For 7 crystals of space group P1 that contain antimony, shear modulus, lattice parameter a and formation energy were computed with PET-MAD-S 1.6, using UPET, and are collected below. For reference, the mean atomic mass is read off the formula rather than calculated.

| crystal | mean atomic mass (u) | shear modulus (GPa) | a (Å) | formation energy (eV/atom) |
|---|---|---|---|---|
| Zn2Pb2SbAsP2 | 100.5 | 26.71 | 5.97 | −0.0692 |
| Al2GaInSb4 | 90.7 | 24.63 | 7.67 | −0.2399 |
| Zn2Sn2SbAsP2 | 78.4 | 33.31 | 5.87 | −0.2122 |
| Be2SiSnSb2As2 | 69.8 | 41.24 | 5.69 | −0.1032 |
| Zn2Ge2SbAsP2 | 66.8 | 39.51 | 5.65 | −0.1888 |
| Zn2Si2SbAsP2 | 55.7 | 44.74 | 5.58 | −0.2411 |
| Al5SbAs2P2 | 46.8 | 39.94 | 6.97 | −0.5592 |

Crystals with a higher formation energy tend to have a higher mean atomic mass as well, though not in every case. An exception is Be2SiSnSb2As2 against Al2GaInSb4. Its formation energy is higher (−0.1032 eV/atom against −0.2399 eV/atom), yet its mean atomic mass is lower (69.8 u against 90.7 u).

Similar formation energy does not mean similar mean atomic mass here. Al2GaInSb4 (−0.2399 eV/atom) and Zn2Si2SbAsP2 (−0.2411 eV/atom) reach 90.7 u and 55.7 u respectively. As the varied element moves down its group (Zn2Si2SbAsP2 −0.2411 eV/atom, Zn2Ge2SbAsP2 −0.1888 eV/atom, Zn2Sn2SbAsP2 −0.2122 eV/atom, Zn2Pb2SbAsP2 −0.0692 eV/atom), the formation energy changes direction along the way.